Lattice thermal conductivity at 300 K and Poisson's ratio of crystals that contain arsenic

This table reports calculated lattice thermal conductivity at 300 K and Poisson's ratio for 9 crystals that contain arsenic. The calculations were made with PBEsol in VASP 6.6.1.

<table>
<tr><th>crystal</th><th>structure</th><th>lattice thermal conductivity at 300 K (W/(m K))</th><th>Poisson's ratio</th></tr>
<tr><td>CaAlAsO</td><td>P6_3mc</td><td>7.7</td><td>0.252</td></tr>
<tr><td>GaAlAs2</td><td>R3m</td><td>35.0</td><td>0.257</td></tr>
<tr><td>Al3Ga2As3P2</td><td>R3m</td><td>31.5</td><td>0.260</td></tr>
<tr><td>AlGa2InAs4</td><td>P-4m2</td><td>16.4</td><td>0.265</td></tr>
<tr><td>Al5As4P</td><td>Imm2</td><td>39.7</td><td>0.271</td></tr>
<tr><td>Al4AsP3</td><td>R3m</td><td>44.2</td><td>0.274</td></tr>
<tr><td>ZrCoAs</td><td>half-Heusler</td><td>22.3</td><td>0.275</td></tr>
<tr><td>Al2InAs3</td><td>Imm2</td><td>20.3</td><td>0.278</td></tr>
<tr><td>GaInAs2</td><td>P-4m2</td><td>17.7</td><td>0.278</td></tr>
</table>

The mean Poisson's ratio is 0.274 for the 3 crystals that contain indium and 0.265 for the others. No clear trend links the lattice thermal conductivities at 300 K in the table to the Poisson's ratios.